### Calculated band gaps for crystals of two elements

Using M06-SX in VASP 6.6.1, we calculated the band gaps of 9 crystals of two elements, which the table below summarizes. The geometries entering these calculations had been relaxed with r2SCAN. The mean atomic mass is not a calculated result but follows directly from the chemical formula.

| crystal | band gap (eV) | mean atomic mass (u) |
|---|---|---|
| PtS (P4_2/mmc) | 2.101 | 113.6 |
| GaSe (zinc blende) | 0.000 | 74.3 |
| GaN (wurtzite) | 3.578 | 41.9 |
| GaSe (rock salt) | 0.000 | 74.3 |
| BP (zinc blende) | 1.889 | 20.9 |
| In3Ni2 (P-3m1) | 0.000 | 92.4 |
| GaP (zinc blende) | 2.294 | 50.3 |
| Si5Ge3 (P-43m) | 0.933 | 44.8 |
| Pb3O4 (Pbam) | 2.131 | 97.9 |

Across these crystals, the band gap does not follow the mean atomic mass in any clear way.